The ionisation energy, minimum direct gap and electron affinity of 12 films with (100) faces were calculated with HSE06+D3(BJ) in VASP and are listed below. All structures were first relaxed with PBEsol.

| crystal | crystal structure | film | ionisation energy (eV) | minimum direct gap (eV) | electron affinity (eV) |
|---|---|---|---|---|---|
| Al2Ga3Sb5(100) | Imm2 | 8.7 Å | 5.1 | 1.209 | 3.8 |
| Ga3InO6(100) | – | 12 Å, In at the surface | 7.7 | 3.746 | 4.0 |
| Al5Sb2P3(100) | I-4m2 | 8.1 Å | 5.4 | 1.620 | 4.1 |
| Ga2O3(100) | – | 12 Å, Ga at the surface | 8.3 | 4.051 | 4.2 |
| Al5As4P(100) | Imm2 | 4.0 Å | 6.2 | 2.735 | 3.5 |
| In3SbP2(100) | I-4m2 | 4.3 Å | 5.1 | 1.789 | 3.3 |
| Al4GaSb5(100) | Imm2 | 8.7 Å | 5.2 | 1.285 | 4.0 |
| KCdSb(100) | P4/nmm | 11.9 Å | 3.7 | 0.787 | 2.9 |
| ZnCd4Se2S3(100) | Imm2 | 6.2 Å | 6.4 | 2.749 | 3.7 |
| GaInSeS(100) | Pmn2_1 | 3.9 Å | 6.0 | 1.955 | 4.2 |
| GaInSb2(100) | Pmn2_1 | 8.9 Å | 5.1 | 1.821 | 3.6 |
| AgP2(100) | P2_1/c | 11.3 Å | 4.4 | 1.761 | 2.6 |

In most cases, the crystal with the larger minimum direct gap also has the higher ionisation energy. An exception: the minimum direct gap of GaInSb2(100) is larger than that of Al5Sb2P3(100) (1.821 eV against 1.620 eV), but its ionisation energy is lower (5.1 eV against 5.4 eV).